## Calculated maximum gap near the Fermi level and change in volume per atom of point defects in crystals that contain zinc

We calculated the maximum gap near the Fermi level and change in volume per atom of 17 point defects in crystals that contain zinc with r2SCAN, using the unnamed plane-wave code, and the results are given below.

```
crystal      crystal structure                      defect  max. gap near the Fermi level (eV)  change in volume (%)
MgZnSi2N4                   Pc   O-doped, cell of 32 atoms                               3.416                   1.3
Mg3Zn2O5                  Immm  In-doped, cell of 50 atoms                               3.092                   2.6
ZnS                zinc blende                     3.7% Au                               2.132                   0.6
MgZnCd2S4                 P3m1   B-doped, cell of 32 atoms                               2.061                   1.6
Zn4SeS3                    R3m  Hg-doped, cell of 32 atoms                               1.924                   1.8
MgZn3Hg2S6                  Cm  Cd-doped, cell of 24 atoms                               1.430                   2.2
ZnCd5Se2S4                  Cm  Br-doped, cell of 24 atoms                               1.342                   3.5
Zn2Si2As3P                  C2  Te-doped, cell of 32 atoms                               1.331                   2.6
Zn2GaAgSe4               I-42m   P-doped, cell of 32 atoms                               1.220                  -0.9
Zn2CdTe3                P6_3mc  Cu-doped, cell of 36 atoms                               1.215                  -0.9
MgZn5O6                     Cm  Ag-doped, cell of 36 atoms                               1.190                   1.6
ZnSnP2                   I-42d                      10% In                               1.115                   2.2
ZnO                zinc blende  Se-doped, cell of 32 atoms                               1.023                   4.1
ZnAg2GeSe4                 I-4   B-doped, cell of 40 atoms                               0.814                  -2.8
MgZn2Hg2Te5              I-4m2  Au-doped, cell of 50 atoms                               0.645                  -0.6
MgZn6CdO8                   Cm   P-doped, cell of 32 atoms                               0.579                   3.3
Cu2ZnSnS4                  I-4  Ta-doped, cell of 40 atoms                               0.296                   2.0
```

The smallest maximum gap near the Fermi level in the table belonged to Ta-doped Cu2ZnSnS4 (0.296 eV), the largest to O-doped MgZnSi2N4 (3.416 eV). In this set, the maximum gap near the Fermi level did not follow the change in volume per atom in any recognisable pattern.